For 11 crystals that contain lanthanum, the density, minimum direct gap and volume per atom were calculated with VASP 6.6.1 at the PBEsol level. The results are given in the table. The column for the mean atomic mass is given by the formula and does not depend on the calculations.

```
crystal	structure	density (g/cm³)	minimum direct gap (eV)	mean atomic mass (u)	volume per atom (Å³)
LaBiO3	R3c	7.9	3.3	79.2	16.64
La3LuO6	P3m1	7.6	3.9	68.8	15.11
LaLuY2O6	P3m1	7.2	4.2	58.8	13.64
KLaHfSnO6	F-43m	7.1	3.1	57.1	13.45
Ca3LaTa3O12	R3m	6.9	3.1	52.3	12.58
La2TiZnO6	R-3	6.7	3.0	48.7	12.10
La3YO6	P3m1	6.5	3.9	60.2	15.28
La3AlO6	Cm	6.3	3.1	54.0	14.26
NaLaSn2O6	Amm2	6.2	2.2	49.5	13.22
La2TeS2	I4/mmm	5.4	1.1	93.9	28.98
NaLaZr2O6	Pmm2	5.3	3.6	44.0	13.91
```

Among the crystals listed, the volume per atom is largest for La2TeS2, at 28.98 Å³, and smallest for La2TiZnO6, at 12.10 Å³. A tendency is observed for the volume per atom to be larger where the mean atomic mass is higher.

A departure from this tendency is seen for Ca3LaTa3O12 and NaLaZr2O6. Although the mean atomic mass of Ca3LaTa3O12 (52.3 u) is higher than that of NaLaZr2O6 (44.0 u), its volume per atom is smaller, at 12.58 Å³ against 13.91 Å³. For LaLuY2O6 relative to La3AlO6, too, the tendency is not observed. With 58.8 u against 54.0 u, the mean atomic mass of LaLuY2O6 is higher, whereas its volume per atom of 13.64 Å³ is smaller than the value of 14.26 Å³ found for La3AlO6.